Mean nearest-neighbour distance and band gap of crystals that contain germanium

We calculate the mean nearest-neighbour distance and band gap of 11 crystals that contain germanium with rVV10, running VASP, and collect the results in this table. The mean atomic mass column needs only the formula of each crystal, not a calculation.

```
crystal            mean atomic mass (u)  mean nearest-neighbour distance (Å)  band gap (eV)
GeSnSe2 (P4/mmm)                   87.3                               2.9758          0.000
MgGe2SnO5 (P3m1)                   40.9                               2.0623          0.000
Y2Ge2Te5 (P-3m1)                  106.8                               3.0361          0.900
GeS (R3m)                          52.3                               2.5738          0.630
GeSnTe2 (P4/mmm)                  111.6                               3.1538          0.000
MgCd3Ge2O6 (P4mm)                  50.2                               2.1879          0.000
Ge7SnTe4 (Cm)                      94.8                               2.6071          0.000
Si2GeSn (R3m)                      61.9                               2.5019          0.000
GeSnO4 (P-3m1)                     42.6                               2.0596          1.349
GeBi3SbTe7 (P3m1)                 142.9                               3.1124          0.311
Zr2SiGeO8 (I-4m2)                  34.3                               1.7822          4.422
```

At 3.1538 Å, the mean nearest-neighbour distance of GeSnTe2 is the largest in the table. Zr2SiGeO8 sits at the other end with 1.7822 Å. In most cases, a crystal whose mean atomic mass is higher also has a larger mean nearest-neighbour distance. Ge7SnTe4 and GeSnSe2 run against this tendency: Ge7SnTe4 has the higher mean atomic mass (94.8 u against 87.3 u), yet its mean nearest-neighbour distance is smaller (2.6071 Å against 2.9758 Å).